**Crystals of space group I4/mmm: Poisson's ratio and formation energy**

Please find below the Poisson's ratio and formation energy of 12 crystals of space group I4/mmm, which I calculated with PET-OMat-S in UPET 0.3.1.

```
crystal	Poisson's ratio	formation energy (eV/atom)
AlPb2	0.4249	0.158
Co3Ru2Si10	0.3436	-0.376
TaAl2Ag	0.3387	0.121
Ni3Pd	0.3249	0.027
TiAl4Co6Mo	0.2822	-0.447
Ba2HfSe2S2	0.2793	-1.892
ThAl8Cu4	0.2758	-0.286
Hf4CN3	0.2409	-1.648
MgPb2Te2Se	0.2390	-0.557
Y2In3N5	0.2350	-0.563
HfAl3	0.2264	-0.381
Sc5In2N7	0.2225	-1.299
```

The highest formation energy belongs to AlPb2 (0.158 eV/atom), and the lowest formation energy to Ba2HfSe2S2 (-1.892 eV/atom). Crystals with a higher formation energy tend, on the whole, to have a higher Poisson's ratio as well.

An exception can be seen in HfAl3, whose formation energy (-0.381 eV/atom) is higher than that of Ba2HfSe2S2 (-1.892 eV/atom), while its Poisson's ratio (0.2264) is lower than that of Ba2HfSe2S2 (0.2793). Although the formation energy of Co3Ru2Si10 and that of HfAl3 are almost equal, at -0.376 eV/atom and -0.381 eV/atom, their Poisson's ratio differs clearly: 0.3436 against 0.2264. Taking separately the 3 crystals that contain hafnium, I find a mean formation energy of -1.307 eV/atom, compared with -0.358 eV/atom for the other crystals.